### Volume per atom, formation energy and bulk modulus of crystals of two elements

Here are 11 crystals of two elements with their volume per atom, formation energy and bulk modulus. The values were calculated with PBEsol, using CP2K. The mean atomic mass column did not need any calculation, since it comes straight from the chemical formula.

```
crystal	structure	mean atomic mass (u)	volume per atom (Å³)	formation energy (eV/atom)	bulk modulus (GPa)
SrIn2	P6/mmm	105.75	29.47	-0.44	33.42
LiHf2	I4/mmm	121.31	20.82	0.19	45.88
Si3Sn	Fmm2	50.74	25.18	0.22	65.15
AlAs	wurtzite	50.95	23.45	-0.42	68.63
SiGe	wurtzite	50.36	21.84	0.04	76.80
Sn3N4	I-43d	58.88	15.22	0.34	80.04
Al3Cu	C2/m	36.12	14.95	-0.05	96.46
NbAs	I4_1md	83.91	17.53	-0.68	171.55
Ta3Nb	Fm-3m	158.94	17.66	0.00	199.43
ZrO2	fluorite	41.07	10.87	-3.50	255.26
WC	wurtzite	97.93	12.32	0.44	283.61
```

The bulk modulus and the volume per atom mostly move in opposite directions here, with a higher bulk modulus usually meaning a smaller volume per atom. Compare AlAs with LiHf2: the bulk modulus is 68.63 GPa for AlAs and 45.88 GPa for LiHf2, so AlAs has the higher bulk modulus. Even so, its volume per atom of 23.45 Å³ is larger than the 20.82 Å³ of LiHf2. Ta3Nb and Sn3N4 go against the trend as well. The bulk modulus of Ta3Nb is higher (199.43 GPa compared with 80.04 GPa), but its volume per atom (17.66 Å³) is larger than that of Sn3N4 (15.22 Å³).